## Formation energies of crystals that contain zirconium

Using GPAW with r2SCAN+D3(BJ), we obtained the formation energies of 10 crystals that contain zirconium, listed below. Unlike the other columns, the mean atomic mass follows from the composition.

| crystal | mean atomic mass (u) | formation energy (eV/atom) |
|---|---|---|
| ZrHfTi2Te8 (P2/m) | 115.5 | -0.92 |
| ZrSnSe4 (C2/m) | 87.6 | -0.95 |
| ZrSnSe2S2 (Pm) | 72.0 | -1.07 |
| ZrTi3Se8 (P-3m1) | 72.2 | -1.36 |
| ZrHfTi2Se8 (P2/m) | 83.1 | -1.42 |
| ZrTiSe4 (C2/m) | 75.8 | -1.42 |
| ZrSe2 (I4_1/amd) | 83.1 | -1.44 |
| Zr2TeSeS2 (P2/m) | 75.5 | -1.59 |
| Zr3TaS8 (P2/m) | 59.3 | -1.71 |
| ZrHfTi2S8 (P2/m) | 51.8 | -1.72 |

Crystals with a higher mean atomic mass tend to have a higher formation energy as well. The trend does not hold for ZrSe2 and ZrSnSe2S2. Although ZrSe2 has the higher mean atomic mass (83.1 u versus 72.0 u), its formation energy of -1.44 eV/atom is lower than the -1.07 eV/atom of ZrSnSe2S2. For the 4 crystals that contain sulfur, the formation energy averages -1.52 eV/atom. The other crystals average -1.25 eV/atom.